Longitudinal speed of sound and mean nearest-neighbour distance of crystals of space group Cm: calculated values

This table collects longitudinal speed of sound and mean nearest-neighbour distance for 12 crystals of space group Cm, all obtained from MACE-MPA-0 calculations in MACE.

| crystal | longitudinal speed of sound (km/s) | mean nearest-neighbour distance (Å) |
|---|---|---|
| Si3Ge4Sn3 | 4.44 | 2.50 |
| Lu2TaAsO8 | 5.57 | 1.94 |
| GdGa2InO6 | 5.14 | 1.97 |
| Y3ScGaInN6 | 5.75 | 2.26 |
| AlGa2In2SbAs4 | 4.20 | 2.54 |
| Al6Sb5As | 4.68 | 2.62 |
| Zn3CdHg2Se6 | 3.36 | 2.54 |
| Ga3AsPN | 4.93 | 2.17 |
| Sc2SiGeO7 | 7.85 | 1.76 |
| AlGa2In2As5 | 4.34 | 2.52 |
| ZrHfTa2Nb2N6 | 6.91 | 2.20 |
| AlGa3In2AsP5 | 5.42 | 2.43 |

As a rule, the longitudinal speed of sound is lower for the crystals whose mean nearest-neighbour distance is larger. Compare Y3ScGaInN6 and GdGa2InO6. The mean nearest-neighbour distance is 2.26 Å for Y3ScGaInN6 and 1.97 Å for GdGa2InO6, and the longitudinal speed of sound is 5.75 km/s for Y3ScGaInN6 and 5.14 km/s for GdGa2InO6. The crystal with the larger mean nearest-neighbour distance thus has the higher longitudinal speed of sound, against the tendency. Averaged over the 3 crystals that contain oxygen, the longitudinal speed of sound is 6.19 km/s. Over the remaining crystals it is 4.89 km/s.